The table below collects the elastic constant C12, Debye temperature, mean nearest-neighbour distance and elastic constant C11 of 10 crystals that contain boron, all of them calculated with SevenNet-0 in SevenNet 0.13.0.

| crystal | structure | C12 (GPa) | elastic Debye temperature (K) | mean nearest-neighbour distance (Å) | C11 (GPa) |
|---|---|---|---|---|---|
| Ti6GaBSb | P-6 | 102.9 | 365 | 2.5496 | 189.7 |
| ZrHfB2 | P4/mmm | 161.8 | 420 | 2.4367 | 258.1 |
| LaLuRh6B4 | P6/mmm | 154.3 | 360 | 2.3645 | 288.4 |
| B2SbAs | P-4m2 | 64.4 | 397 | 2.1507 | 204.0 |
| GaBP2 | R3m | 72.9 | 424 | 2.0584 | 151.7 |
| TaB2 | P6_3/mmc | 180.5 | 521 | 1.9515 | 478.3 |
| AlB4As4N | R3m | 97.2 | 488 | 1.9513 | 233.8 |
| InBN2 | P-4m2 | 80.0 | 471 | 1.8009 | 293.9 |
| B2PN | I-42d | 147.5 | 815 | 1.6986 | 263.1 |
| B2PN | R3m | 298.4 | 807 | 1.6867 | 378.8 |

Of the crystals listed, B2PN (I-42d) has the highest Debye temperature, 815 K, and LaLuRh6B4 the lowest, at 360 K. Comparing the Debye temperature with the mean nearest-neighbour distance, one finds that a higher Debye temperature goes with a smaller mean nearest-neighbour distance in most of the table. Compare TaB2 and InBN2. Although the Debye temperature of TaB2 is higher (521 K against 471 K), its mean nearest-neighbour distance (1.9515 Å) is larger than the 1.8009 Å of InBN2.